This table holds distance to the site's neighbours, change in volume per atom and density of states near the Fermi level of 8 copper-doped crystals. Each value is a PBE result from Quantum ESPRESSO.

<table>
<tr><th>crystal</th><th>crystal structure</th><th>defect</th><th>mean distance to neighbours (Å)</th><th>change in volume (%)</th><th>DOS within 0.4 eV of the Fermi level (states/eV per atom)</th></tr>
<tr><td>LaRu2</td><td>cubic Laves</td><td>Cu-doped, cell of 24 atoms</td><td>2.736</td><td>-0.41</td><td>1.288</td></tr>
<tr><td>Nb3Au</td><td>Pm-3n</td><td>Cu-doped, cell of 32 atoms</td><td>2.857</td><td>-0.76</td><td>1.157</td></tr>
<tr><td>FeNiB2</td><td>Amm2</td><td>Cu-doped, cell of 24 atoms</td><td>2.223</td><td>0.90</td><td>0.424</td></tr>
<tr><td>NiSi2</td><td>fluorite</td><td>Cu-doped, cell of 24 atoms</td><td>2.413</td><td>1.70</td><td>0.307</td></tr>
<tr><td>FeNiSi4</td><td>R-3m</td><td>Cu-doped, cell of 24 atoms</td><td>2.405</td><td>1.36</td><td>0.300</td></tr>
<tr><td>NaLiHg</td><td>P-6m2</td><td>Cu-doped, cell of 36 atoms</td><td>2.718</td><td>-0.78</td><td>0.463</td></tr>
<tr><td>RuMo</td><td>WC type</td><td>Cu-doped, cell of 36 atoms</td><td>2.757</td><td>-0.24</td><td>0.902</td></tr>
<tr><td>Pt</td><td>fcc</td><td>Cu-doped, cell of 27 atoms</td><td>2.763</td><td>-0.74</td><td>1.461</td></tr>
</table>

Mostly, the density of states near the Fermi level is lower in crystals whose change in volume per atom is larger. Cu-doped LaRu2 and Cu-doped NaLiHg go against this. Cu-doped LaRu2 has the larger change in volume per atom (-0.41 % against -0.78 %), yet its density of states near the Fermi level is higher: 1.288 states/eV per atom against 0.463 states/eV per atom. Split the table into the 3 crystals that contain nickel and the rest. The mean change in volume per atom is 1.32 % in the first group and -0.59 % in the second. 1.70 % for Cu-doped NiSi2 is the largest change in volume per atom listed. The smallest is -0.78 %, for Cu-doped NaLiHg.